Point defects in crystals that contain germanium and their maximum gap near the Fermi level, outward shift of the neighbours, maximum shift of a host atom and defect formation energy

This table holds the maximum gap near the Fermi level, outward shift of the neighbours, maximum shift of a host atom and defect formation energy of 12 point defects in crystals that contain germanium. The numbers come from r2SCAN+rVV10 calculations run in the unnamed code.

| crystal | crystal structure | defect | max. gap near the Fermi level (eV) | mean outward shift of neighbours (Å) | max. shift of a host atom (Å) | defect formation energy (eV) |
|---|---|---|---|---|---|---|
| GeSb2S4 | R3m | Sb vacancy (site 2 of 2), cell of 27 atoms | 0.279 | 0.11 | 0.54 | 0.5 |
| GeSb4Te7 | P-3m1 | Ge-on-Sb antisite (site 1 of 2), cell of 36 atoms | 0.292 | -0.07 | 0.10 | 0.4 |
| GeSe | Pnma | Ge-on-Se antisite, cell of 32 atoms | 0.313 | 0.04 | 0.20 | 2.7 |
| GeBi3SbSe7 | P3m1 | Sb-on-Se antisite (site 5 of 7), cell of 36 atoms | 0.432 | 0.02 | 0.08 | 1.7 |
| Ge2BiSbTe5 | R3m | Ge vacancy (site 2 of 2), cell of 35 atoms | 0.443 | 0.06 | 0.34 | 0.4 |
| GeBiSb3Se7 | P3m1 | Se vacancy (site 5 of 7), cell of 35 atoms | 0.526 | -0.10 | 0.40 | 1.5 |
| Ge4SnTe4Se | R3m | Sn-on-Ge antisite (site 2 of 4), cell of 30 atoms | 0.620 | 0.11 | 0.12 | -0.4 |
| Ge3SnSe2S2 | Pm | Ge-on-Se antisite (site 1 of 3), cell of 32 atoms | 0.651 | -0.02 | 0.25 | 2.4 |
| SiGe | zinc blende | Si-on-Ge antisite, cell of 32 atoms | 0.740 | -0.03 | 0.03 | 0.0 |
| Ge7SnSe7S | Pm | Se vacancy (site 4 of 7), cell of 31 atoms | 0.816 | 0.13 | 0.93 | 1.6 |
| Sc2Ge2Te5 | P-3m1 | Ge vacancy, cell of 35 atoms | 0.908 | 0.01 | 0.26 | 0.1 |
| Ge3SnSe3S | Pm | Ge vacancy (next to 1 S and 2 Se), cell of 31 atoms | 1.021 | -0.03 | 0.21 | 1.4 |

The defect formation energy spans from -0.4 eV for the Sn-on-Ge antisite in Ge4SnTe4Se to 2.7 eV for the Ge-on-Se antisite in GeSe. In this table, maximum shift of a host atom and defect formation energy show no clear relation.

Defect energies here refer to the pure elements as the source and sink of atoms. The defects are neutral.